## Crystals of space group Im-3m, calculated volume per atom and density

The volume per atom and density below were calculated for 14 crystals of space group Im-3m with PBE, using VASP 6.6.1. The column of mean atomic mass follows directly from each formula.

| crystal | mean atomic mass (u) | volume per atom (Å³) | density (g/cm³) |
|---|---|---|---|
| Ti4Ru | 58.51 | 19.7 | 4.94 |
| HfSi4 | 58.17 | 20.4 | 4.73 |
| GaSb4 | 111.35 | 29.7 | 6.22 |
| SiTe3 | 102.72 | 29.5 | 5.79 |
| Sn3C5 | 52.02 | 12.8 | 6.73 |
| Zr4F | 76.78 | 21.2 | 6.00 |
| Cd | 112.41 | 29.2 | 6.38 |
| Na4Sb | 42.74 | 38.6 | 1.84 |
| ScIn4 | 100.85 | 31.0 | 5.41 |
| Cd4Te | 115.45 | 34.1 | 5.62 |
| Al4In | 44.55 | 24.5 | 3.02 |
| CdC4 | 32.09 | 13.2 | 4.04 |
| Mg7Se | 31.14 | 22.6 | 2.29 |
| WGe4 | 94.87 | 20.9 | 7.56 |

Crystals with a higher mean atomic mass mostly have a higher density as well. Compare ScIn4 with Sn3C5. With 100.85 u, ScIn4 has the higher mean atomic mass (against 52.02 u), yet its density of 5.41 g/cm³ is lower than the 6.73 g/cm³ of Sn3C5. More room per atom makes ScIn4 the less dense crystal: 31.0 Å³, against 12.8 Å³ for Sn3C5. That more than offsets its heavier atoms. The highest density belongs to WGe4 (7.56 g/cm³), the lowest to Na4Sb (1.84 g/cm³).